For 15 crystals of three elements, the mean nearest-neighbour distance and density were calculated with PBE, using VASP, and the results are collected in the table. Unlike the other columns, the mean atomic mass needs no calculation. It is fixed by the chemical formula.

```
crystal    structure  mean nearest-neighbour distance (Å)  density (g/cm³)  mean atomic mass (u)
YInCu2       Heusler                                2.882              7.5                  82.7
Ta4Si3Ge        Pmmm                                2.598             11.3                 110.1
Al3Rh2Ir        Cmmm                                2.597              9.8                  79.8
Al2In3As5       Imm2                                2.549              4.8                  77.3
GaIn4P5        I-4m2                                2.529              4.5                  68.4
ScNbS3           R-3                                2.523              3.9                  46.8
Co4SiGe        P-6m2                                2.327              8.4                  56.1
ZrTi6N7         R-3m                                2.140              5.7                  34.0
GaIn3N4          R3m                                2.099              6.5                  58.8
ScBiO3          P4mm                                2.074              6.7                  60.4
TaWO4           Cmmm                                2.012             10.2                  71.5
Al2GaN3           R3                                1.912              4.2                  27.6
ZnSiO3           R32                                1.853              5.1                  28.3
WMoO6           Cmcm                                1.824              5.4                  47.0
Li3VO4        Pmn2_1                                1.821              2.6                  17.0
```

As a rule, where the mean nearest-neighbour distance is larger, the mean atomic mass is higher too. Compare ScNbS3 with TaWO4: although ScNbS3 has the larger mean nearest-neighbour distance, 2.523 Å as opposed to 2.012 Å, its mean atomic mass (46.8 u) is lower than that of TaWO4 (71.5 u). The mean nearest-neighbour distance spans from 1.821 Å for Li3VO4 to 2.882 Å for YInCu2.